# Crystals of space group R3m, elastic constant C12, lattice parameter a, Young's modulus and formation energy

The table holds the elastic constant C12, lattice parameter a, Young's modulus and formation energy of 7 crystals of space group R3m. All values are my own calculations with SG4, run in VASP.

| crystal | C12 (GPa) | a (Å) | Young's modulus (GPa) | formation energy (eV/atom) |
|---|---|---|---|---|
| InCdAsTe | 34 | 4.4109 | 48.70 | −0.203 |
| Ga2In5Sb7 | 32 | 4.5294 | 53.53 | −0.011 |
| GaHgSbTe | 30 | 4.4258 | 53.76 | −0.092 |
| GaHgSbSe | 33 | 4.3225 | 58.45 | −0.173 |
| Ga2In5As7 | 40 | 4.2157 | 70.98 | −0.155 |
| AlTlAsP | 44 | 4.1261 | 79.84 | −0.064 |
| Ga2In5N7 | 101 | 3.4238 | 150.71 | −0.037 |

- Ga2In5N7 has the highest elastic constant C12 in the table, 101 GPa, and GaHgSbTe the lowest, 30 GPa.
- Crystals with a larger lattice parameter a mostly have a lower elastic constant C12, though not without exceptions.
- An exception I find is InCdAsTe, whose lattice parameter a (4.4109 Å) is larger than that of GaHgSbSe (4.3225 Å) while its elastic constant C12 (34 GPa) is higher than that of GaHgSbSe (33 GPa).